This table collects calculated formation energy, volume per atom and minimum direct gap for 14 crystals that contain barium, obtained with PBE as implemented in VASP 6.6.1.

```
crystal     structure  formation energy (eV/atom)  volume per atom (Å³)  minimum direct gap (eV)
BaLi2I4         P-42m                       -1.49                  47.2                     3.82
BaPbBr2F2        R-3m                       -2.14                  30.2                     2.78
Ba2ScTaS6         R-3                       -1.67                  24.3                     0.78
Ba2TaBiO6        Pmm2                       -2.47                  18.3                     2.36
BaCaF4         P4/mmm                       -3.87                  17.0                     6.50
Ba2NbSbO6        Amm2                       -2.43                  16.9                     0.94
BaGaCuF6         P312                       -2.65                  16.6                     0.53
Ba2Hf2N3F3      P-4m2                       -2.29                  15.8                     2.19
BaZrHfPbO6       P4mm                       -2.92                  14.8                     3.50
BaSrZr2O6        Cmcm                       -3.31                  14.7                     3.43
BaSrZrHfO6       Pmmm                       -3.34                  14.6                     3.46
BaSc2HfO6         R32                       -3.17                  13.6                     2.78
BaCaZrTiO6      F-43m                       -3.16                  13.5                     2.38
Ba2SrTi3O9      P-3m1                       -3.11                  12.8                     1.95
```

For formation energy, the extremes are BaLi2I4 with -1.49 eV/atom and BaCaF4 with -3.87 eV/atom. Where the volume per atom is larger, the formation energy is in most cases higher too.

One case against the tendency: BaCaF4, with a larger volume per atom than Ba2SrTi3O9 (17.0 Å³ against 12.8 Å³), has a formation energy of -3.87 eV/atom, which is lower than the -3.11 eV/atom of Ba2SrTi3O9. Although the volume per atom of BaCaF4 (17.0 Å³) is close to that of Ba2NbSbO6 (16.9 Å³), their formation energy differs clearly, at -3.87 eV/atom and -2.43 eV/atom. Taking only the 3 crystals that contain strontium, the mean formation energy comes to -3.25 eV/atom. The remaining crystals give -2.57 eV/atom. Volumes from PBE tend to be slightly larger than measured ones, which makes the densities slightly too low.